### Work function and mean nearest-neighbour distance across a set of films with (100) faces

We calculated the work function and mean nearest-neighbour distance of 11 films with (100) faces with PBE, running the calculations in the unnamed code. The table gathers the results.

<table>
<tr><th>crystal</th><th>crystal structure</th><th>film</th><th>work function (eV)</th><th>mean nearest-neighbour distance (Å)</th></tr>
<tr><td>Ni3Pt(100)</td><td>C2/m</td><td>4.2 Å</td><td>5.2</td><td>2.49</td></tr>
<tr><td>Co2NiSi6(100)</td><td>I4/mmm</td><td>3.8 Å</td><td>4.7</td><td>2.29</td></tr>
<tr><td>CoNiSiGe(100)</td><td>P2_1</td><td>9.2 Å</td><td>4.7</td><td>2.30</td></tr>
<tr><td>Au9HgSn2(100)</td><td>C2</td><td>4.4 Å</td><td>4.7</td><td>2.73</td></tr>
<tr><td>NiGe(100)</td><td>Pnma</td><td>10.8 Å</td><td>4.6</td><td>2.37</td></tr>
<tr><td>ZrGeTe(100)</td><td>P4/nmm</td><td>3.8 Å</td><td>4.4</td><td>2.74</td></tr>
<tr><td>NbSi2(100)</td><td>I4/mmm</td><td>4.9 Å</td><td>4.4</td><td>2.58</td></tr>
<tr><td>Al4CuRu(100)</td><td>P4/nmm</td><td>6.2 Å</td><td>4.3</td><td>2.48</td></tr>
<tr><td>TiFeB2(100)</td><td>Pmn2_1</td><td>4.5 Å</td><td>4.1</td><td>1.96</td></tr>
<tr><td>LaGa2Ni(100)</td><td>Cmmm</td><td>8.5 Å</td><td>3.7</td><td>2.59</td></tr>
<tr><td>YMnAl(100)</td><td>–</td><td>10 Å, Al at the surface</td><td>3.7</td><td>2.63</td></tr>
</table>

It is worth checking whether work function and mean nearest-neighbour distance are related. In this table they show no clear connection.